For 12 nickel-doped crystals that contain silicon, we calculated the change in volume per atom, distance to the site's neighbours and substitution energy with PET-OMat-S in UPET 0.3.1, and the results are collected in the table below.

```
crystal	crystal structure	defect	change in volume (%)	mean distance to neighbours (Å)	substitution energy (eV)
Co2PdPtSi4	Pm	Ni-doped, cell of 32 atoms	0.13	2.54	0.19
ZrCo2Si2	I4/mmm	Ni-doped, cell of 25 atoms	0.08	2.27	0.07
LaRuSi	P4/nmm	Ni-doped, cell of 24 atoms	-1.11	2.43	0.46
ZrTi3Si4	Cmc2_1	Ni-doped, cell of 32 atoms	-0.16	2.58	0.65
Pt2Si	I4/mmm	Ni-doped, cell of 24 atoms	-1.20	2.67	0.52
RuSi	P2_13	Ni-doped, cell of 64 atoms	-0.48	2.67	0.20
ScCo2Si2	I4/mmm	Ni-doped, cell of 25 atoms	0.07	2.28	0.06
CoCuSi4	R-3m	Ni-doped, cell of 24 atoms	0.84	2.36	0.52
PdPt5Si3	C2	Ni-doped, cell of 36 atoms	-0.79	2.67	0.41
Ta2Si	I4/mcm	Ni-doped, cell of 24 atoms	-0.33	2.60	0.76
CaSi2	R-3m	Ni-doped, −1.2% biaxial strain in the (0001) plane, cell of 48 atoms	-0.40	2.25	1.11
Pd2Si	P-62m	Ni-doped, cell of 27 atoms	-1.24	2.35	0.27
```

No clear relation between substitution energy and change in volume per atom is apparent in this table.